Calculated values of densities of states near the Fermi level for 12 crystals of space group C222 follow. Method: SCAN. Program: VASP. Before these calculations, each structure was relaxed with PBEsol. Mean atomic masses follow from the formulas, not from the calculations.

\begin{tabular}{lrr}
\hline
crystal & mean atomic mass (u) & DOS within 0.2 eV of the Fermi level (states/eV per atom) \\
\hline
NiCu2Ir2Ru3 & 109.2 & 1.142 \\
Co2NiCu2Ru3 & 75.9 & 0.867 \\
Ta3Al4Ni2 & 85.4 & 0.772 \\
Al4Ni2W3 & 86.3 & 0.697 \\
Ta2VSi6 & 64.6 & 0.394 \\
TiMo2Si6 & 45.4 & 0.365 \\
Hf2TiSi6 & 63.7 & 0.356 \\
TiV2Si6 & 35.4 & 0.312 \\
Mg3Cu5 & 48.8 & 0.303 \\
Ta2MoSi6 & 69.6 & 0.295 \\
TiNb2Si6 & 44.7 & 0.238 \\
TiTa2Si6 & 64.3 & 0.222 \\
\hline
\end{tabular}

As a rule, the mean atomic mass is higher where the density of states near the Fermi level is higher. The tendency fails for TiMo2Si6 compared with Ta2MoSi6: density of states near the Fermi level 0.365 states/eV per atom against 0.295 states/eV per atom, yet mean atomic mass 45.4 u against 69.6 u, so its mean atomic mass is lower despite its higher density of states near the Fermi level. The density of states near the Fermi level averages 0.869 states/eV per atom among the 4 crystals that contain nickel and 0.311 states/eV per atom among the others. The density of states near the Fermi level falls at every step down the group: TiV2Si6 0.312 states/eV per atom, TiNb2Si6 0.238 states/eV per atom, TiTa2Si6 0.222 states/eV per atom. Of these crystals, NiCu2Ir2Ru3 has the highest density of states near the Fermi level, at 1.142 states/eV per atom, and TiTa2Si6 the lowest density of states near the Fermi level, at 0.222 states/eV per atom.